**Crystals with the hcp structure compared by minimum optical phonon frequency and maximum zone-centre phonon frequency without LO shift**

For 13 crystals with the hcp structure, the minimum optical phonon frequency and maximum zone-centre phonon frequency without LO shift given here were calculated with PBEsol, using VASP.

\begin{tabular}{lrr}
\hline
crystal & min. optical phonon at Γ (cm⁻¹) & max. phonon at Γ, no LO shift (cm⁻¹) \\
\hline
Fe & 246.33 & 341 \\
Sb & 47.16 & 78 \\
Lu & 72.94 & 125 \\
Ir & 125.15 & 206 \\
Ta & -66.32 & 191 \\
Be & 472.20 & 699 \\
Sr & 40.68 & 95 \\
Gd & 58.32 & 98 \\
Ti & 126.87 & 192 \\
K & 33.00 & 77 \\
Ni & 142.19 & 305 \\
Sm & 42.57 & 90 \\
Rb & 18.41 & 48 \\
\hline
\end{tabular}

Crystals with a higher minimum optical phonon frequency tend, on the whole, to have a higher maximum zone-centre phonon frequency without LO shift as well. One departure from this pattern concerns Sb and Ta. The minimum optical phonon frequency of Sb is higher (47.16 cm⁻¹ against −66.32 cm⁻¹), while its maximum zone-centre phonon frequency without LO shift is lower (78 cm⁻¹ against 191 cm⁻¹). Of all entries, the maximum zone-centre phonon frequency without LO shift is highest for Be and lowest for Rb, the values being 699 cm⁻¹ and 48 cm⁻¹ respectively.

Negative entries in this table of phonon frequencies represent imaginary frequencies. Where such a value appears, the structure is not stable in the form considered.